Results for crystals that contain sodium: band gap and formation energy

I ran PBE calculations in VASP 6.6.1 for 10 crystals that contain sodium, and the table gives their band gap and formation energy. Mean atomic masses are taken from the formulas and are not calculated results.

```
crystal             band gap (eV)  formation energy (eV/atom)  mean atomic mass (u)
NaLi3C4 (Pmm2)              3.314                        0.03                    11
NaLiC2 (C2)                 3.455                        0.08                    13
Na3NbO8 (I-42m)             2.818                       -1.37                    24
Na4RuO4 (I4/m)              0.195                       -1.31                    29
Na2TiMoO6 (Pmm2)            0.784                       -2.29                    29
Na6ZnAl2 (C2/m)             0.000                        0.10                    29
Na3PtO2 (P4_2/mnm)          0.000                       -0.97                    49
NaLaSn2O6 (I-42m)           1.702                       -2.09                    50
Na2ZrWS4 (P-6m2)            0.000                       -1.01                    56
CsNaCd8Sb6 (Pmmm)           0.000                       -0.14                   112
```

Crystals with a higher mean atomic mass mostly have a smaller band gap. NaLaSn2O6 does not follow this: its mean atomic mass is higher than that of Na6ZnAl2 (50 u against 29 u), yet its band gap is larger (1.702 eV against 0.000 eV).

Not all of these crystals are known to be makeable, and some exist only on paper. Calculations like these do not settle that.